Calculations with r2SCAN in the unnamed plane-wave code supply the minimum optical phonon frequency and isotopically pure lattice thermal conductivity at 300 K of 20 crystals of space group P3m1, which the following table sets side by side. Unlike the other columns, the mean atomic mass needs no calculation beyond the formula itself.

```
crystal      min. optical phonon at Γ (cm⁻¹)  mean atomic mass (u)  lattice thermal conductivity at 300 K, single isotopes (W/(m K))
Cd2HgSe3                               22.21                110.39                                                               1.6
MgCd2Te3                               27.52                105.32                                                               5.7
AlGaInSb3                              36.39                 96.13                                                              16.8
AlIn2Sb2As                             34.45                 95.84                                                              13.1
In6Sb2AsP3                             25.86                 91.69                                                              10.9
AlGaBiP                                55.28                 84.16                                                              17.6
AlIn3As4                               38.31                 83.89                                                              18.8
Zn3Te2S                                40.32                 80.57                                                               7.5
Zn6Te3Se2S                             28.68                 80.42                                                               7.7
Zn4Te2SeS                              36.90                 78.47                                                               8.0
AlGaSbAs                               42.22                 73.35                                                              21.4
Ga3AlAs4                               52.07                 66.98                                                              35.9
Al3Ga2InAs6                            36.93                 65.40                                                              25.9
GaAlAs2                                68.73                 61.64                                                              37.3
ScIn5N6                                49.41                 58.59                                                              63.9
Mg2Zn2TeS3                             40.15                 50.39                                                               6.4
Al3Ga3AsP5                             49.95                 43.33                                                              47.9
Al3GaIn2N6                             59.34                 38.70                                                              72.6
Al5InP6                                49.98                 36.30                                                              42.7
ScAl5N6                                87.76                 21.99                                                             107.1
```

Crystals with a higher minimum optical phonon frequency mostly have a higher isotopically pure lattice thermal conductivity at 300 K as well. With a minimum optical phonon frequency of 40.32 cm⁻¹, Zn3Te2S outranks AlGaInSb3 at 36.39 cm⁻¹. Its isotopically pure lattice thermal conductivity at 300 K, however, comes out lower: 7.5 W/(m K) for Zn3Te2S against 16.8 W/(m K) for AlGaInSb3. Among the crystals, 3 contain nitrogen. Their mean minimum optical phonon frequency is 65.50 cm⁻¹, against 40.35 cm⁻¹ for all the others. Between Cd2HgSe3, at 22.21 cm⁻¹, and ScAl5N6, at 87.76 cm⁻¹, lie the minimum optical phonon frequencies of all the other crystals.